The values of volume per atom and formation energy in this table are calculated, not measured. They come from PBE runs in Quantum ESPRESSO 7.5 for 13 crystals of space group C2/m. The mean atomic mass is not a calculated result. It follows from the formula.

| crystal | volume per atom (Å³) | mean atomic mass (u) | formation energy (eV/atom) |
|---|---|---|---|
| Lu4TiSe4O4 | 18.1 | 86.74 | -2.67 |
| Sc2Ge2O7 | 12.8 | 31.56 | -2.52 |
| Si3SnO8 | 9.1 | 27.58 | -2.26 |
| Ti5C2N3 | 9.8 | 30.54 | -1.44 |
| Zr4TiC5 | 12.5 | 47.28 | -0.88 |
| Sb4PClO4 | 18.0 | 61.75 | -0.84 |
| Ba3Cd2Sb4 | 35.8 | 124.87 | -0.80 |
| Ca2WN2 | 16.7 | 58.40 | -0.71 |
| CdCo2O3 | 10.7 | 46.38 | -0.67 |
| NbAs2 | 18.4 | 80.92 | -0.53 |
| Ti8Si5Ge3 | 15.3 | 46.33 | -0.50 |
| NiBi2 | 24.3 | 158.88 | -0.03 |
| HfTi | 20.0 | 113.18 | 0.03 |

The volume per atom ranges from 9.1 Å³ for Si3SnO8 to 35.8 Å³ for Ba3Cd2Sb4. Crystals with a higher mean atomic mass mostly have a larger volume per atom as well. The tendency has exceptions. Zr4TiC5 has a higher mean atomic mass than Ti8Si5Ge3, at 47.28 u against 46.33 u. Yet its volume per atom is smaller, at 12.5 Å³ against 15.3 Å³.